Summary of effective hole mass and effective electron mass for crystals of space group P4mm

Calculations with LDA, carried out in CP2K, provide the effective hole mass and effective electron mass of the 6 crystals of space group P4mm listed below. The calculations were performed on structures that had been relaxed beforehand with rev-vdW-DF2.

| crystal | hole mass (mₑ) | electron mass (mₑ) |
|---|---|---|
| MgGeSn4O6 | 1.659 | 0.364 |
| ZnGeSn2O4 | 0.878 | 0.386 |
| MgSn3O4 | 0.925 | 0.490 |
| ZnSn3O4 | 0.914 | 0.536 |
| MgSnO2 | 3.110 | 0.575 |
| CdSn3O4 | 0.914 | 0.943 |

The largest effective electron mass in the table belongs to CdSn3O4 (0.943 mₑ). The smallest belongs to MgGeSn4O6 (0.364 mₑ). No clear relation between effective electron mass and effective hole mass is apparent in this table.